The table below lists the ionisation energy, band gap and electron affinity of 6 films with (110) faces, all calculated with PW91 in PySCF 2.15.1. For the record, PBE was used to relax the crystal structures before these values were calculated.

<table>
<tr><th>crystal</th><th>crystal structure</th><th>film</th><th>ionisation energy (eV)</th><th>band gap (eV)</th><th>electron affinity (eV)</th></tr>
<tr><td>AlSb(110)</td><td>zinc blende</td><td>15.4 Å</td><td>4.822</td><td>0.608</td><td>4.21</td></tr>
<tr><td>SnPbTe2(110)</td><td>P4/mmm</td><td>13.0 Å</td><td>4.397</td><td>0.764</td><td>3.63</td></tr>
<tr><td>InCuSe2(110)</td><td>I-42d</td><td>6.2 Å</td><td>5.200</td><td>0.869</td><td>4.33</td></tr>
<tr><td>SnSe2(110)</td><td>I-42d</td><td>17.8 Å</td><td>6.158</td><td>1.101</td><td>5.06</td></tr>
<tr><td>CdTe(110)</td><td>zinc blende</td><td>11.7 Å</td><td>5.284</td><td>1.326</td><td>3.96</td></tr>
<tr><td>Rb2BrCl(110)</td><td>P4/mmm</td><td>11.6 Å</td><td>5.436</td><td>3.794</td><td>1.64</td></tr>
</table>

At the top end of the band gap range sits Rb2BrCl(110) with 3.794 eV, and at the bottom end sits AlSb(110) with 0.608 eV. There is a general tendency for the band gap to be larger in crystals whose ionisation energy is higher. Exceptions exist. For AlSb(110), the ionisation energy is 4.822 eV and the band gap 0.608 eV, for SnPbTe2(110) they are 4.397 eV and 0.764 eV, so the ionisation energy of AlSb(110) is higher while its band gap is smaller.